**Calculated surface energy, ionisation energy and electron affinity for films that contain selenium**

The table lists 10 films that contain selenium with their surface energy, ionisation energy and electron affinity, calculated with r2SCAN+rVV10 in the unnamed plane-wave code.

| crystal | crystal structure | film | surface energy (J/m²) | ionisation energy (eV) | electron affinity (eV) |
|---|---|---|---|---|---|
| SnPbSeS(11-20) | R3m | 10.7 Å | 0.474 | 4.4 | 3.788 |
| Pb5Te3Se2(11-20) | R-3m | 6.7 Å | 0.605 | 4.5 | 4.329 |
| Sc2GeTe3Se(010) | Imm2 | 14.5 Å | 0.460 | 4.6 | 4.186 |
| RuTeSe(010) | Pmn2_1 | 18.5 Å | 1.340 | 4.8 | 4.595 |
| SnPb2Se3(11-20) | P-3m1 | 4.3 Å | 0.314 | 4.8 | 3.252 |
| FeAsSe(010) | P2_1/c | 11.6 Å | 1.409 | 4.8 | 4.735 |
| PbSe2(100) | I4/mcm | 12.8 Å | 0.527 | 4.9 | 4.682 |
| Cu2GeSe2S(100) | Cmc2_1 | 17.3 Å | 0.359 | 4.9 | 4.351 |
| BeCdTeSe(11-20) | P3m1 | 12.5 Å | 0.404 | 5.7 | 3.692 |
| LiInSe2(010) | Pna2_1 | 4.3 Å | 0.484 | 6.4 | 3.735 |

The highest surface energy belongs to FeAsSe(010), at 1.409 J/m². The lowest belongs to SnPb2Se3(11-20), at 0.314 J/m². The surface energy and the electron affinity tend to rise together: a higher surface energy usually means a larger electron affinity. LiInSe2(010) and Cu2GeSe2S(100) go against this tendency: LiInSe2(010) has the higher surface energy (0.484 J/m² against 0.359 J/m²), yet its electron affinity, 3.735 eV, is smaller than that of Cu2GeSe2S(100), 4.351 eV.